Calculated mean nearest-neighbour distance, density, Fermi velocity and density of states near the Fermi level for 6 crystals that contain bismuth (PBEsol, GPAW 26.7.0).

| crystal | structure | mean nearest-neighbour distance (Å) | density (g/cm³) | mean Fermi velocity (×10⁵ m/s) | DOS within 0.2 eV of the Fermi level (states/eV per atom) |
|---|---|---|---|---|---|
| YPbBi2 | P4/mmm | 3.362 | 10.4 | 7.241 | 0.56 |
| BaHgBi | P-6m2 | 3.201 | 8.7 | 3.646 | 0.89 |
| LuBi | rock salt | 3.065 | 11.1 | 7.602 | 0.15 |
| SiPbBi2 | P3m1 | 2.953 | 8.2 | 6.932 | 0.28 |
| CuBi | R-3m | 2.762 | 10.7 | 12.016 | 0.46 |
| AuBiSeS | R3m | 2.749 | 9.7 | 6.066 | 0.21 |

Most crystals with a higher density have a higher Fermi velocity too, but the trend is not strict. The trend fails for BaHgBi and SiPbBi2. Although the density of BaHgBi is higher (8.7 g/cm³, against 8.2 g/cm³), its Fermi velocity is lower, at 3.646 ×10⁵ m/s against 6.932 ×10⁵ m/s. LuBi has the highest density, at 11.1 g/cm³. SiPbBi2 has the lowest, at 8.2 g/cm³.